We calculated the maximum atomic spin moments of 14 crystals that contain iron with r2SCAN, running the calculations in VASP 6.6.1. The table gathers the results. The structures used here were relaxed beforehand with PBE, another method. Note the difference in origin: the mean atomic mass follows from the formula, not from the calculations.

| crystal | structure | max. spin moment of an atom (μB) | mean atomic mass (u) |
|---|---|---|---|
| NaFe4Sb12 | Im-3 | 1.126 | 100.44 |
| Fe5CoTe6 | P-3m1 | 2.588 | 91.98 |
| Fe3Cu3Sn2 | P-6m2 | 2.762 | 74.45 |
| FeBi | Cmcm | 2.816 | 132.41 |
| Fe2Ni | I4/mmm | 2.845 | 56.79 |
| FeCo3 | C2/m | 2.856 | 58.16 |
| Fe4Co3Ni | Im-3m | 3.049 | 57.36 |
| MnFeCo | I4mm | 3.135 | 56.57 |
| Fe2Ni3Pd2Pt | Pmm2 | 3.405 | 86.96 |
| BaFe2SnO6 | P4/mmm | 3.444 | 46.37 |
| MnFe2Ni8Pd | P4mm | 3.708 | 61.88 |
| Ba2NbFeO6 | Amm2 | 3.986 | 51.94 |
| Fe2OF3 | Pmn2_1 | 4.067 | 30.78 |
| La2GaFeO6 | R-3 | 4.098 | 49.94 |

Start by finding the ends of the range. La2GaFeO6 has the largest maximum atomic spin moment in the table, 4.098 μB, and NaFe4Sb12 has the smallest maximum atomic spin moment, 1.126 μB. As a rough rule, crystals with a larger maximum atomic spin moment tend to have a lower mean atomic mass. Fe2Ni3Pd2Pt and Fe2Ni run against this tendency. Fe2Ni3Pd2Pt has the larger maximum atomic spin moment of the two (3.405 μB and 2.845 μB), while its mean atomic mass is higher (86.96 u and 56.79 u). We can also point to MnFe2Ni8Pd and MnFeCo as an exception. The values of maximum atomic spin moment are 3.708 μB and 3.135 μB, so MnFe2Ni8Pd has the larger maximum atomic spin moment. Its mean atomic mass, though, is higher than that of MnFeCo, with 61.88 u against 56.57 u. If we take only the crystals that contain oxygen, there are 4 of them, and their mean maximum atomic spin moment is 3.899 μB. The remaining ones come to 2.829 μB.